### Crystals of space group R-3m and their density, band gap and formation energy

This table lists density, band gap and formation energy for 11 crystals of space group R-3m, all calculated with PBE+D3(BJ) in SIESTA.

| crystal | density (g/cm³) | band gap (eV) | formation energy (eV/atom) |
|---|---|---|---|
| Sb2Se3 | 5.89 | 0.00 | -0.30 |
| LiAgCl2 | 4.11 | 2.68 | -1.32 |
| MgZnO2 | 5.23 | 2.61 | -2.20 |
| Zn2Al3GaO8 | 4.91 | 3.58 | -2.49 |
| RbLaCl4 | 3.26 | 4.06 | -2.55 |
| LiGaF4 | 4.10 | 4.27 | -2.82 |
| LiInF4 | 4.64 | 3.60 | -2.82 |
| Mg2Al3GaO8 | 3.91 | 4.32 | -2.85 |
| LiAlF4 | 3.15 | 6.46 | -3.35 |
| BaCaF4 | 4.15 | 6.44 | -4.05 |
| SrCaF4 | 3.74 | 6.87 | -4.12 |

Crystals with a larger band gap mostly have a lower formation energy. One exception is LiAgCl2 against MgZnO2: LiAgCl2 has the larger band gap (2.68 eV versus 2.61 eV), but its formation energy is higher, -1.32 eV/atom versus -2.20 eV/atom. The highest formation energy in the table belongs to Sb2Se3, at -0.30 eV/atom, and the lowest to SrCaF4, at -4.12 eV/atom.